Calculated band gaps of crystals that contain germanium

Using GPAW 26.7.0, the band gaps of 11 crystals that contain germanium were calculated with PW91. The results are set out in the table below. The geometries were not relaxed with the method used here but beforehand with PBE. The mean atomic mass is not a result of the calculations. It follows directly from the chemical formula.

| crystal | structure | mean atomic mass (u) | band gap (eV) |
|---|---|---|---|
| SiGeO4 | P-6m2 | 27.45 | 4.0 |
| Si2GeSnO8 | Pmmm | 31.29 | 1.8 |
| Ge4Sn2Te4SeS | Pm | 95.78 | 0.5 |
| Ge2SnTe2S | Cm | 91.87 | 0.6 |
| InCo4Ge | P-6m2 | 70.53 | 0.0 |
| Hf2NiPtGe2 | P-4m2 | 126.00 | 0.3 |
| Si2GeN4 | Pm | 26.40 | 3.5 |
| Zr2SiGeO8 | R3m | 34.26 | 4.6 |
| InGe2SbTe5 | Cm | 113.32 | 0.2 |
| SiGe | wurtzite | 50.36 | 0.4 |
| Ni4SiGeO8 | F-43m | 33.11 | 0.8 |

Crystals with a larger band gap mostly have a lower mean atomic mass. An exception is Ge4Sn2Te4SeS: its band gap is larger than that of InCo4Ge (0.5 eV against 0.0 eV), yet its mean atomic mass is higher (95.78 u against 70.53 u).

Band gaps calculated with PW91 are usually smaller than measured ones.